We calculated the mean nearest-neighbour distance and surface energy of 11 films that contain scandium. The method was PET-OMAD-S. The program was UPET. The results are collected in the table below.

| crystal | crystal structure | film | mean nearest-neighbour distance (Å) | surface energy (J/m²) |
|---|---|---|---|---|
| ScBi(110) | rock salt | 6.3 Å | 2.9184 | 1.050 |
| ScSb(001) | rock salt | 14.7 Å | 2.8610 | 0.632 |
| Sc2Ta2GaAs(110) | F222 | 11.4 Å | 2.6946 | 1.820 |
| ScRuGe(10-10) | P-62m | 11.9 Å | 2.5615 | 2.097 |
| ScTaGa2Si2(100) | C2 | 8.9 Å | 2.5558 | 1.318 |
| Sc5AlN6(100) | C2/m | 13.4 Å | 2.1448 | 1.221 |
| ScGaInN3(100) | P2_1/m | 16.7 Å | 2.1192 | 2.531 |
| Sc3In2N5(100) | C2/m | 4.6 Å | 2.1114 | 2.428 |
| Sc4AlN5(100) | C2/m | 18.2 Å | 2.1059 | 3.422 |
| ScN(110) | rock salt | 6.3 Å | 2.0655 | 2.724 |
| ScTiCN(11-20) | R3m | 9.4 Å | 2.0305 | 2.870 |

There is a tendency in the table. Crystals with a larger mean nearest-neighbour distance generally show a lower surface energy. It holds for most crystals, but not necessarily for all. Take Sc2Ta2GaAs(110) and Sc5AlN6(100) as a counterexample. Their mean nearest-neighbour distance values are 2.6946 Å and 2.1448 Å. Their surface energy values are 1.820 J/m² and 1.221 J/m². So Sc2Ta2GaAs(110) has the larger mean nearest-neighbour distance, but its surface energy is higher.